Lithium-doped crystals: density of states near the Fermi level, substitution energy, change in volume per atom and distance to the site's neighbours

The table covers 6 lithium-doped crystals. Their density of states near the Fermi level, substitution energy, change in volume per atom and distance to the site's neighbours were obtained from calculations with LDA in VASP 6.6.1.

\begin{tabular}{lrrrrrr}
\hline
crystal & crystal structure & defect & DOS within 0.4 eV of the Fermi level (states/eV per atom) & substitution energy (eV) & change in volume (\%) & mean distance to neighbours (Å) \\
\hline
Al2Cu & I4/mcm & Li-doped, cell of 24 atoms & 0.338 & 0.572 & 0.530 & 2.5281 \\
Al8Cu3Ru & C222 & Li-doped, cell of 36 atoms & 0.394 & 0.422 & 0.525 & 2.5695 \\
BaMg14Ga & Amm2 & Li-doped, cell of 32 atoms & 0.458 & -0.163 & -0.518 & 3.1529 \\
MgAg2 & Immm & Li-doped, cell of 27 atoms & 0.266 & 0.078 & -0.632 & 2.8332 \\
Al4Ni2AgRu & P4/mmm & Li-doped, cell of 32 atoms & 0.433 & -0.454 & -1.150 & 2.5290 \\
Hg2TeS & R3m & Li-doped, cell of 28 atoms & 0.148 & -1.603 & -2.027 & 2.5678 \\
\hline
\end{tabular}

Where the change in volume per atom is larger, the substitution energy is usually higher too. Compare Li-doped BaMg14Ga and Li-doped MgAg2: change in volume per atom −0.518 % and −0.632 %, substitution energy −0.163 eV and 0.078 eV. Despite the larger change in volume per atom, Li-doped BaMg14Ga has the lower substitution energy. Crystals that contain aluminium, 3 in total, average 0.180 eV in substitution energy. The remaining crystals average −0.563 eV. Li-doped Al2Cu has the highest substitution energy in the table (0.572 eV), and Li-doped Hg2TeS has the lowest substitution energy (−1.603 eV).

All defects are neutral. Energies refer to exchange of atoms with the pure elements.